Calculated density of states near the Fermi level, mean nearest-neighbour distance, maximum atomic spin moment and work function for films that contain iron

We calculated the density of states near the Fermi level, mean nearest-neighbour distance, maximum atomic spin moment and work function of 10 films that contain iron with PBEsol, using the unnamed code, and collect the values below.

| crystal | crystal structure | film | DOS within 0.2 eV of the Fermi level (states/eV per atom) | mean nearest-neighbour distance (Å) | max. spin moment of an atom (μB) | work function (eV) |
|---|---|---|---|---|---|---|
| MnFeNiPt(110) | P4mm | 11.4 Å | 0.81 | 2.47 | 3.87 | 4.74 |
| FeNi2Pt2(10-11) | R-3m | 6.9 Å | 1.44 | 2.45 | 2.78 | 5.26 |
| FeNiB(010) | Ima2 | 5.0 Å | 0.88 | 2.00 | 2.43 | 4.10 |
| Fe2B(101) | I4/mcm | 6.4 Å | 0.84 | 2.05 | 2.35 | 4.43 |
| AlFeCo(010) | – | 8 Å, Al at the surface | 0.79 | 2.36 | 2.30 | 4.59 |
| HfFe6Ge6(10-11) | P6/mmm | 3.8 Å | 0.91 | 2.37 | 2.21 | 4.60 |
| MnFe2Ni3B6(010) | – | 9 Å, Mn at the surface | 0.44 | 1.93 | 1.83 | 5.09 |
| FeNi3B4(010) | Amm2 | 5.7 Å | 0.50 | 1.89 | 1.43 | 5.00 |
| FeNi3Si4(001) | – | 9 Å, Fe at the surface | 0.47 | 2.29 | 0.88 | 4.62 |
| FeOsMoB4(001) | – | 12 Å, Os at the surface | 0.48 | 1.97 | 0.56 | 5.30 |

The density of states near the Fermi level and the maximum atomic spin moment tend to move together. Where the density of states near the Fermi level is higher, the maximum atomic spin moment is mostly larger too. Compare HfFe6Ge6(10-11) and MnFeNiPt(110): the density of states near the Fermi level is 0.91 states/eV per atom for HfFe6Ge6(10-11) and 0.81 states/eV per atom for MnFeNiPt(110), while the maximum atomic spin moment is 2.21 μB and 3.87 μB. Against the tendency, the maximum atomic spin moment of HfFe6Ge6(10-11) is smaller. MnFeNiPt(110) reaches the largest maximum atomic spin moment in the table (3.87 μB), while FeOsMoB4(001) has the smallest (0.56 μB).